### Change in volume per atom, distance to the site's neighbours and substitution energy: calculated values for carbon-doped crystals

Below are the change in volume per atom, distance to the site's neighbours and substitution energy of 8 carbon-doped crystals. Each value was computed with PBE in VASP 6.6.1.

| crystal | crystal structure | defect | change in volume (%) | mean distance to neighbours (Å) | substitution energy (eV) |
|---|---|---|---|---|---|
| YScAlN3 | P3m1 | C-doped, cell of 24 atoms | 0.967 | 2.3413 | 3.88 |
| Sc2InN3 | P-3m1 | C-doped, cell of 24 atoms | 0.951 | 2.2993 | 3.24 |
| ScGaN2 | R-3m | C-doped, cell of 28 atoms | 0.906 | 2.2088 | 3.31 |
| GaAlN2 | Cm | C-doped, cell of 36 atoms | 0.862 | 1.9695 | 4.09 |
| Hf2SN2 | P6_3/mmc | C-doped, cell of 30 atoms | 0.591 | 2.1682 | 3.86 |
| TiHgN2 | P3m1 | C-doped, cell of 36 atoms | 0.222 | 2.1010 | 3.13 |
| GaInP2 | R3m | C-doped, +1.5% biaxial strain in the (0001) plane, cell of 28 atoms | -1.466 | 2.1479 | 3.54 |
| Si7Sn | P-43m | C-doped, cell of 32 atoms | -3.707 | 2.0709 | 1.42 |

- Sorted by change in volume per atom, the crystals fall roughly into the same order by distance to the site's neighbours. A larger change in volume per atom usually comes with a larger distance to the site's neighbours.
- Compare C-doped GaAlN2 (change in volume per atom 0.862 %, distance to the site's neighbours 1.9695 Å) with C-doped GaInP2 (change in volume per atom -1.466 %, distance to the site's neighbours 2.1479 Å). The change in volume per atom is larger for C-doped GaAlN2, but the distance to the site's neighbours is smaller, contrary to the tendency.
- No crystal in the table exceeds the change in volume per atom of C-doped YScAlN3, which is 0.967 %, and none falls below that of C-doped Si7Sn, which is -3.707 %.
- The 3 crystals that contain scandium have a mean change in volume per atom of 0.941 %. For the others the mean is -0.700 %.

The defects carry no charge, and the atoms added or removed are exchanged with the pure elements.